Below are the volume per atom and formation energy for 9 crystals of space group Cm. All values come from PBEsol calculations that I ran in CP2K 2026.2.

| crystal | volume per atom (Å³) | formation energy (eV/atom) |
|---|---|---|
| Ta3NbN4O4 | 13.3 | -2.047 |
| Sc2TaNbO8 | 13.6 | -3.226 |
| KPH2SO3 | 14.2 | -1.597 |
| Zr2HfTi4TaSi8 | 15.6 | -0.841 |
| TaAg2Pt2 | 16.0 | -0.265 |
| Ba2Sr2CaO5 | 18.4 | -2.692 |
| TaSi4Ge4C | 19.3 | 0.338 |
| Ge6SnC | 21.7 | 0.323 |
| Si2Pb5C3 | 22.4 | 0.882 |

Crystals with a higher formation energy tend to have a larger volume per atom as well, though not in every case. One exception is KPH2SO3: its formation energy is higher than that of Ba2Sr2CaO5 (-1.597 eV/atom against -2.692 eV/atom), yet its volume per atom is smaller (14.2 Å³ against 18.4 Å³).

The volume per atom ranges from 13.3 Å³ for Ta3NbN4O4 to 22.4 Å³ for Si2Pb5C3. Crystals that contain carbon (3 of them) average 21.1 Å³ in volume per atom, while the remaining ones average 15.2 Å³.